We calculated defect formation energy, maximum shift of a host atom and outward shift of the neighbours for 19 point defects in crystals that contain aluminium. All values come from PET-OMat-S calculations carried out in UPET.

| crystal | crystal structure | defect | defect formation energy (eV) | max. shift of a host atom (Å) | mean outward shift of neighbours (Å) |
|---|---|---|---|---|---|
| AlGa2InAs4 | P3m1 | As vacancy (next to 1 Al and 3 Ga), cell of 31 atoms | 2.93 | 0.776 | -0.03 |
| Al4Sb3P | P-42m | Al vacancy, −1% biaxial strain in the (001) plane, cell of 31 atoms | 2.36 | 0.439 | -0.31 |
| Al3GaIn2P6 | Cm | Al vacancy (site 1 of 2), cell of 35 atoms | 4.87 | 0.427 | -0.11 |
| AlN | – | N-on-Al antisite, sheet, cell of 32 atoms | 5.92 | 0.354 | -0.35 |
| Al4As3P | Pmm2 | P vacancy, cell of 31 atoms | 3.91 | 0.215 | -0.11 |
| AlGa2Sb2P | P3m1 | Al vacancy, cell of 23 atoms | 2.38 | 0.209 | -0.21 |
| Hf2Al3Cu | Cm | Hf vacancy (site 2 of 2), cell of 35 atoms | 2.54 | 0.208 | -0.06 |
| Al2CuS4 | – | Al vacancy (4-fold site), sheet, cell of 27 atoms | 3.03 | 0.201 | -0.08 |
| AlP | zinc blende | Al-on-P antisite, cell of 32 atoms | 5.38 | 0.196 | 0.20 |
| Al2GaAs3 | Imm2 | Al vacancy, cell of 29 atoms | 3.80 | 0.184 | -0.16 |
| AlInAs2 | Pmn2_1 | Al-on-In antisite, cell of 32 atoms | -0.47 | 0.152 | -0.15 |
| GaAlP2 | R3m | Al-on-P antisite (next to 3 Ga and 1 P), cell of 28 atoms | 1.79 | 0.144 | 0.13 |
| AlCu | P-1 | Al vacancy (next to 6 Al and 6 Cu), cell of 29 atoms | 0.98 | 0.134 | -0.05 |
| Ga3AlAs4 | Cm | As-on-Ga antisite (site 1 of 3), cell of 32 atoms | 1.87 | 0.133 | 0.12 |
| Al5As4P | R3m | As-on-Al antisite (site 2 of 5), cell of 40 atoms | 2.12 | 0.128 | 0.12 |
| TaNbAl6 | C2/m | Al vacancy (next to 8 Al, 3 Nb and 1 Ta), cell of 23 atoms | 2.20 | 0.101 | -0.04 |
| AlAgTe2 | R-3m | Te-on-Ag antisite, cell of 28 atoms | 0.73 | 0.094 | 0.08 |
| TiAl | WC type | Ti vacancy, cell of 35 atoms | 1.64 | 0.074 | 0.03 |
| Al5CuWMo | Cmmm | Cu vacancy, +1.5% biaxial strain in the (110) plane, cell of 31 atoms | 1.35 | 0.040 | -0.02 |

On the whole, defect formation energy and maximum shift of a host atom rise together in this table: where the defect formation energy is higher, the maximum shift of a host atom is mostly larger too. A departure from this pattern is seen for the Al-on-P antisite in AlP and the Al vacancy in Al4Sb3P. Their defect formation energies are 5.38 eV and 2.36 eV, so the Al-on-P antisite in AlP has the higher defect formation energy, but the maximum shifts of a host atom are 0.196 Å and 0.439 Å, so the maximum shift of a host atom of the Al-on-P antisite in AlP is smaller. Only neutral defects are considered, and their energies are defined for exchange of atoms with the pure elements.